Table of outward shift of the neighbours, defect formation energy and maximum shift of a host atom for point defects in crystals that contain niobium

Below are 9 point defects in crystals that contain niobium. For each one, CP2K calculations at the rev-vdW-DF2 level give the outward shift of the neighbours, defect formation energy and maximum shift of a host atom shown.

```
crystal	crystal structure	defect	mean outward shift of neighbours (Å)	defect formation energy (eV)	max. shift of a host atom (Å)
NbWMo2S8	Pmm2	Nb-on-Mo antisite (site 1 of 2), cell of 24 atoms	0.03	-0.6	0.0
NbWS4	Pmma	W-on-Nb antisite, cell of 24 atoms	-0.04	0.7	0.0
TiNbRu2	Heusler	Nb vacancy, cell of 31 atoms	-0.01	1.1	0.1
NbMoTe4	P-6m2	Te vacancy (next to 3 Nb), cell of 23 atoms	0.30	1.9	0.6
NbMoTeSe3	P3m1	Se vacancy (site 2 of 3), +0.8% biaxial strain in the (0001) plane, cell of 23 atoms	0.20	2.5	0.3
NbW2Si5Ge	Cm	Ge-on-W antisite (next to 2 Ge and 8 Si), cell of 27 atoms	0.10	4.1	0.2
NbW2SnS8	P-6m2	S vacancy (site 1 of 4), cell of 35 atoms	0.02	4.1	0.1
NbW2MoS8	Pmm2	S-on-W antisite (site 1 of 2), cell of 24 atoms	0.05	5.5	0.1
HfNbS4	P-3m1	Hf vacancy, cell of 23 atoms	0.00	8.5	0.0
```

Of all entries, the Te vacancy in NbMoTe4 shows the largest outward shift of the neighbours (0.30 Å) and the W-on-Nb antisite in NbWS4 the smallest (-0.04 Å). As the maximum shift of a host atom rises, the outward shift of the neighbours tends to rise too. The Nb vacancy in TiNbRu2 does not fit this tendency: its maximum shift of a host atom is larger than that of the Nb-on-Mo antisite in NbWMo2S8 (0.1 Å against 0.0 Å), yet its outward shift of the neighbours is smaller, -0.01 Å against 0.03 Å. The 5 crystals that contain sulfur have a mean outward shift of the neighbours of 0.01 Å. The others average 0.15 Å.

The defects here are neutral, and the pure elements serve as the reference for the exchanged atoms.